## Work function, density of states near the Fermi level and net spin moment per atom of films with (001) faces

The following table collects the work function, density of states near the Fermi level and net spin moment per atom for 8 films with (001) faces. Every entry comes from a calculation with r2SCAN in the unnamed plane-wave code. The structures used here were relaxed beforehand with PBE.

```
crystal        crystal structure                    film  work function (eV)  DOS within 0.2 eV of the Fermi level (states/eV per atom)  net moment per atom (μB)
MnTe2(001)                     –  8 Å, Mn at the surface               5.118                                                        0.4                      1.02
VO2(001)                  rutile                   5.7 Å               5.177                                                        0.4                      0.33
MnSn2Te6(001)                  –  8 Å, Sn at the surface               5.113                                                        0.4                      0.32
MnCr2Te6(001)                  –  8 Å, Cr at the surface               5.089                                                        0.5                      0.81
Mn2SiGe(001)                P2_1                   4.6 Å               4.335                                                        0.5                      1.47
Fe(001)                      bcc                   8.5 Å               3.756                                                        0.6                      2.84
Fe2Ni(001)                I4/mmm                   5.5 Å               4.687                                                        0.9                      2.20
Ni3Pt(001)                  C2/m                   8.5 Å               4.936                                                        1.0                      0.75
```

- The net spin moment per atom ranges from 0.32 μB for MnSn2Te6(001) up to 2.84 μB for Fe(001).
- Comparing the columns, crystals with a larger work function mostly have a smaller net spin moment per atom.
- An exception appears with MnTe2(001) and Ni3Pt(001). Although MnTe2(001) has the larger work function (5.118 eV against 4.936 eV), its net spin moment per atom of 1.02 μB is larger than the 0.75 μB of Ni3Pt(001).